### Crystals that contain iron: maximum atomic spin moments

Values of maximum atomic spin moments for 13 crystals that contain iron are given below. They were calculated with SIESTA at the LDA level. Relaxation of the structures was done earlier with PBEsol, not with the method used here. The mean atomic mass needs no calculation. It is fixed by the formula.

| crystal | mean atomic mass (u) | max. spin moment of an atom (μB) |
|---|---|---|
| FeNiB2 (P2/c) | 34.04 | 0.3 |
| Fe2B (I4/mcm) | 40.83 | 1.6 |
| FeNi3B2 (Fmm2) | 42.26 | 1.6 |
| FeSiGe (I4/mmm) | 52.19 | 0.0 |
| LiFe6Ge4 (R-3m) | 57.50 | 1.6 |
| BaSrFeBiO6 (F-43m) | 58.58 | 2.5 |
| BiFeO3 (R3c) | 62.56 | 2.7 |
| FeCoGe2 (P2_1) | 65.01 | 0.9 |
| MnAl2FeSn2 (P-4m2) | 67.03 | 1.8 |
| Fe3Co3Ni5Pt (Pm) | 69.41 | 2.8 |
| TaFePb2O6 (Pmna) | 74.72 | 3.2 |
| TaFePb2O6 (C2/m) | 74.72 | 3.9 |
| MnFe2Pd4Pt5 (Pmm2) | 130.64 | 3.9 |

Of the crystals listed, 3 contain germanium. Their mean maximum atomic spin moment is 0.8 μB, against 2.4 μB for the others. Where the mean atomic mass is higher, the maximum atomic spin moment is mostly larger too. Compare FeSiGe with Fe2B. The mean atomic mass is 52.19 u for FeSiGe and 40.83 u for Fe2B. The maximum atomic spin moment is 0.0 μB for FeSiGe and 1.6 μB for Fe2B, so FeSiGe has the smaller maximum atomic spin moment despite its higher mean atomic mass. FeCoGe2 is another exception. It has the higher mean atomic mass (65.01 u against 42.26 u for FeNi3B2), but its maximum atomic spin moment is smaller: 0.9 μB against 1.6 μB.